The table below lists the Poisson's ratio and elastic constant C33 of 11 crystals of space group P4/mbm, all calculated with PET-MAD-S 1.6 in UPET.

| crystal | Poisson's ratio | C33 (GPa) |
|---|---|---|
| KCaI3 | 0.303 | 40.7 |
| Cs2IF | 0.278 | 34.7 |
| Na3SiH7 | 0.286 | 59.3 |
| Zr2TiSi2 | 0.207 | 192.8 |
| TiTa2Si2 | 0.199 | 335.1 |
| LuB2C2 | 0.249 | 213.1 |
| Rb3SiH7 | 0.290 | 43.4 |
| YB2C2 | 0.255 | 192.9 |
| Th3Al2 | 0.334 | 52.3 |
| KAsTe2 | 0.285 | 61.1 |
| LaB2C2 | 0.217 | 176.9 |

Of all the crystals in the table, Th3Al2 has the highest Poisson's ratio at 0.334, while TiTa2Si2 has the lowest at 0.199. On the whole, the Poisson's ratio runs against the elastic constant C33: where the elastic constant C33 is higher, the Poisson's ratio tends to be lower. Th3Al2 and Cs2IF break the pattern: Th3Al2 has the higher elastic constant C33 of the two (52.3 GPa versus 34.7 GPa), and still its Poisson's ratio (0.334) is higher than that of Cs2IF (0.278).